## Computed band gap and ionisation energy for single layers

Collected here are the band gap and ionisation energy of 20 single layers. None of the values is taken from experiment, since each was obtained in a PBE0@PBE calculation with GPAW. The structures used here were not relaxed in the present calculations but had previously been relaxed with PBE+D3(BJ).

```
crystal     band gap (eV)  ionisation energy (eV)
SiGeP2              3.098                     6.4
TeI                 2.207                     6.2
HfSe2               1.978                     6.3
P2S3                3.948                     6.6
NaGeI3              4.373                     6.9
AgSbBr4             3.450                     7.4
Hf2Se3S             2.003                     6.4
MgZnCl4             6.880                     9.4
MoSe2               2.803                     5.8
Bi3SbTe6            1.958                     5.8
As2Te3              1.675                     5.3
BiSbTeSe2           1.992                     6.2
Zr3Se2S4            2.262                     6.8
CdBiClO2            5.018                     8.2
Bi4Te2Se3S          1.860                     6.2
BaSnF4              5.867                     6.7
ZrS2                2.752                     7.3
ZrMo2O8             5.753                    10.4
ZrHfSe4             1.832                     6.3
MgPb3I8             4.082                     7.0
```

Within the table, ZrMo2O8 has the highest ionisation energy, at 10.4 eV, while As2Te3 has the lowest, at 5.3 eV. As a rule, though not without exceptions, the crystals with a larger band gap are also those with a higher ionisation energy. Not all crystals follow the trend, as MoSe2 and HfSe2 show. The band gap is larger for MoSe2 (2.803 eV versus 1.978 eV), but the ionisation energy of MoSe2, 5.8 eV, is lower than that of HfSe2, 6.3 eV. In the results for BaSnF4 and AgSbBr4, the expected ordering is broken once more, as the ionisation energy of BaSnF4, 6.7 eV, is lower than the 7.4 eV of AgSbBr4, even though BaSnF4 has the larger band gap, with 5.867 eV compared with 3.450 eV. The comparison of BaSnF4 with ZrMo2O8 shows that a similar band gap (5.867 eV and 5.753 eV) can go along with a distinctly different ionisation energy (6.7 eV and 10.4 eV). For the 5 crystals that contain tellurium, the mean ionisation energy is 5.9 eV, and for all other crystals in the table it is 7.2 eV.